SIESTA 5.4.2 calculations with optB88-vdW provided the volume per atom, density of states near the Fermi level and density of the 8 crystals that contain mercury in the table.

\begin{tabular}{lrrrr}
\hline
crystal & structure & volume per atom (Å³) & DOS within 0.2 eV of the Fermi level (states/eV per atom) & density (g/cm³) \\
\hline
CsHgBr3 & cubic perovskite & 35.293 & 0.170 & 5.4 \\
RbHgBr3 & cubic perovskite & 34.818 & 0.163 & 5.0 \\
KHgBr3 & cubic perovskite & 34.564 & 0.160 & 4.6 \\
TlHgBr3 & cubic perovskite & 34.292 & 0.151 & 6.2 \\
HgPdPb4 & I422 & 27.160 & 0.412 & 11.6 \\
Hg4As2S & P4/mmm & 24.460 & 0.395 & 9.5 \\
LuHg & CsCl type & 23.114 & 0.697 & 13.5 \\
HgPt3 & Cu3Au type & 16.971 & 1.012 & 19.2 \\
\hline
\end{tabular}

The largest and smallest values of the volume per atom are those of CsHgBr3 (35.293 Å³) and HgPt3 (16.971 Å³). In general, the volume per atom is smaller where the density is higher. Contrary to this tendency, the volume per atom of CsHgBr3 (35.293 Å³) is larger than that of KHgBr3 (34.564 Å³), even though the density of CsHgBr3 (5.4 g/cm³) is higher than that of KHgBr3 (4.6 g/cm³). Density is the ratio of mean atomic mass to volume per atom, so the heavier atoms of CsHgBr3 (mean mass 114.6 u, against 95.9 u for KHgBr3) make it the denser crystal in spite of its larger volume per atom. Among the crystals, the 4 that contain bromine average 34.742 Å³ in volume per atom, against 22.926 Å³ for the remainder.